Maximum zone-centre phonon frequency without LO shift, bulk modulus and mean nearest-neighbour distance for a set of crystals that contain oxygen

The maximum zone-centre phonon frequency without LO shift, bulk modulus and mean nearest-neighbour distance given here for 16 crystals that contain oxygen are calculated values, obtained with PBEsol in Quantum ESPRESSO.

| crystal | max. phonon at Γ, no LO shift (cm⁻¹) | bulk modulus (GPa) | mean nearest-neighbour distance (Å) |
|---|---|---|---|
| SrCa3O4 (C2/m) | 464.6 | 108.01 | 2.38 |
| Mg3ZnO4 (Pm-3m) | 513.0 | 166.15 | 2.11 |
| Mg3ZnO4 (Cmmm) | 555.4 | 163.32 | 2.10 |
| NaSbO3 (R-3) | 630.1 | 77.52 | 2.07 |
| HfGeO3 (R3m) | 651.8 | 126.91 | 1.99 |
| ScAl2InO6 (R3) | 678.0 | 187.21 | 1.92 |
| SnPbO3 (cubic perovskite) | 678.4 | 163.92 | 2.20 |
| BaTaSbO6 (P312) | 719.2 | 92.02 | 2.08 |
| Nb2PbO6 (P-31m) | 726.4 | 102.01 | 2.05 |
| YCuO2 (P6_3/mmc) | 736.8 | 129.97 | 1.92 |
| ScInCu2O4 (R-3m) | 737.1 | 144.25 | 1.90 |
| CaTeO4 (I4_1/a) | 741.0 | 85.07 | 1.94 |
| Rb2TaNbO6 (P4/mmm) | 765.0 | 194.54 | 2.17 |
| KO (P6_3/mmc) | 808.0 | 32.85 | 2.12 |
| ScAsO4 (I4_1/amd) | 883.1 | 155.65 | 1.79 |
| NaNbO3 (R3c) | 905.2 | 117.63 | 2.00 |

Among the crystals listed, Rb2TaNbO6 has the highest bulk modulus, at 194.54 GPa, and KO the lowest, at 32.85 GPa. The bulk modulus and the maximum zone-centre phonon frequency without LO shift vary largely independently of each other in the table. The mean bulk modulus is 162.37 GPa among the 3 crystals that contain scandium and 119.99 GPa among the others.